Volume per atom, density and formation energy for crystals of three elements

Using SevenNet 0.13.0 with SevenNet-l3i5, we calculated the volume per atom, density and formation energy of 10 crystals of three elements, and the results are collected in the table. The mean atomic mass needs no calculation beyond the formula itself.

| crystal | structure | volume per atom (Å³) | mean atomic mass (u) | density (g/cm³) | formation energy (eV/atom) |
|---|---|---|---|---|---|
| Tl2SnI6 | Fm-3m | 43.8 | 143 | 5.435 | −0.57 |
| Mg3ZnS4 | Cm | 22.4 | 33 | 2.468 | −1.26 |
| GaAlP2 | Pmn2_1 | 20.8 | 40 | 3.169 | −0.54 |
| TiSi3O8 | P3 | 18.0 | 22 | 1.997 | −2.84 |
| TiSiGe | F222 | 15.0 | 50 | 5.470 | −0.49 |
| CoPtGe2 | Pmc2_1 | 14.9 | 100 | 11.089 | −0.36 |
| WSiGe | P4/mmm | 14.6 | 95 | 10.801 | −0.12 |
| Zn3Cd2O5 | Imm2 | 14.1 | 50 | 5.902 | −1.25 |
| Zr3SiO8 | Pmm2 | 11.4 | 36 | 5.233 | −2.95 |
| TaV2N3 | P-3m1 | 9.4 | 54 | 9.552 | −0.99 |

Among all entries, CoPtGe2 shows the highest density (11.089 g/cm³) and TiSi3O8 the lowest (1.997 g/cm³). In general, a higher mean atomic mass goes with a higher density in this table. For Tl2SnI6 (mean atomic mass 143 u, density 5.435 g/cm³) and TaV2N3 (mean atomic mass 54 u, density 9.552 g/cm³), the tendency fails: the higher mean atomic mass belongs to Tl2SnI6, yet its density is lower. The lower density of Tl2SnI6 comes from the room its atoms take up, 43.8 Å³ per atom against 9.4 Å³ for TaV2N3. Density is mean atomic mass over volume per atom, and the larger volume outweighs the heavier atoms of Tl2SnI6. Averaged over the 3 crystals that contain germanium, the density is 9.120 g/cm³. For the rest, it is 4.822 g/cm³.